The table that follows gathers 11 sheets that contain bromine together with their band gap and electron affinity. The values are not measured but calculated, with r2SCAN as implemented in VASP 6.6.1. The crystal structures used here had previously been relaxed with PBE.

```
crystal     band gap (eV)  electron affinity (eV)
Mg2Br3Cl              5.7                     2.1
GeBrN                 1.9                     4.9
PbBrCl                3.3                     4.2
PbBr2                 3.2                     4.2
Cr3CoS4Br4            0.6                     5.9
CdSnBr6               2.4                     5.2
CrBr3                 2.1                     4.9
CrCo3S4Br4            0.2                     6.0
CrSBr                 1.0                     5.6
TiBrN                 0.9                     5.7
ZnSnBr6               2.4                     5.2
```

Of the crystals in the table, CrCo3S4Br4 has the largest electron affinity, 6.0 eV, and Mg2Br3Cl the smallest, 2.1 eV. By and large, band gap and electron affinity run against each other in this table. Consider CdSnBr6 and GeBrN. The band gap is 2.4 eV for CdSnBr6 and 1.9 eV for GeBrN, so CdSnBr6 has the larger band gap. Its electron affinity, however, is larger: 5.2 eV, as against 4.9 eV. If I take only the 3 crystals that contain sulfur, the mean electron affinity comes to 5.8 eV. The remaining crystals give a mean of 4.5 eV.